# Record of densities of states near the Fermi level for crystals that contain cobalt

For 6 crystals that contain cobalt, the densities of states near the Fermi level were calculated with MS-PBEl using VASP 6.6.1. The results are tabulated below. The crystal structures had been relaxed with r2SCAN before these calculations. The mean atomic mass in the table was not calculated in these runs. It follows from the formula.

| crystal | DOS within 0.2 eV of the Fermi level (states/eV per atom) | mean atomic mass (u) |
|---|---|---|
| CoS (NiAs type) | 0.49 | 45.5 |
| LaCoSi2 (Cmcm) | 0.56 | 63.5 |
| CoNiSi2 (Pmn2_1) | 0.29 | 43.4 |
| LaCoPb2 (Cmcm) | 0.63 | 153.1 |
| LaGa2Co (Cmcm) | 0.94 | 84.3 |
| LaCoGe2 (Cmcm) | 0.54 | 85.8 |

The density of states near the Fermi level was highest for LaGa2Co (0.94 states/eV per atom) and lowest for CoNiSi2 (0.29 states/eV per atom). In most cases, a crystal with a higher mean atomic mass also showed a higher density of states near the Fermi level. Against this tendency, the density of states near the Fermi level of LaCoPb2 (0.63 states/eV per atom) was lower than that of LaGa2Co (0.94 states/eV per atom), even though LaCoPb2 had the higher mean atomic mass (153.1 u against 84.3 u).